# The minimum optical phonon frequency, volume per atom and density of states near the Fermi level of crystals of space group P3m1 as calculated

I used tblite 0.8.0 with GFN1-xTB to calculate the minimum optical phonon frequency, volume per atom and density of states near the Fermi level of 6 crystals of space group P3m1. The table collects the results.

```
crystal	min. optical phonon at Γ (cm⁻¹)	volume per atom (Å³)	DOS within 0.2 eV of the Fermi level (states/eV per atom)
Si3Ge3PbC	42.35	21.607	0.113
ZrWSe3S	18.07	20.785	0.193
Ge4PbC3	46.85	16.858	0.145
TaSi4Ge2C3	-30.74	14.538	0.402
AlB3PN3	-60.19	8.634	0.059
Si4Ge2PbC3	29.60	16.064	0.155
```

The minimum optical phonon frequency of Ge4PbC3, 46.85 cm⁻¹, is the highest in the table, and that of AlB3PN3, −60.19 cm⁻¹, is the lowest. The minimum optical phonon frequency tends to grow with the volume per atom, with some exceptions. The tendency does not hold for Si3Ge3PbC and Ge4PbC3. The volume per atom of Si3Ge3PbC is larger (21.607 Å³ against 16.858 Å³), but its minimum optical phonon frequency (42.35 cm⁻¹) is lower than that of Ge4PbC3 (46.85 cm⁻¹). I split the table into the 3 crystals that contain lead and the others. The mean minimum optical phonon frequency is 39.60 cm⁻¹ for the first group and −24.29 cm⁻¹ for the second.

I list imaginary phonon frequencies as negative numbers in this table. Wherever one appears, the structure is not stable in the form given.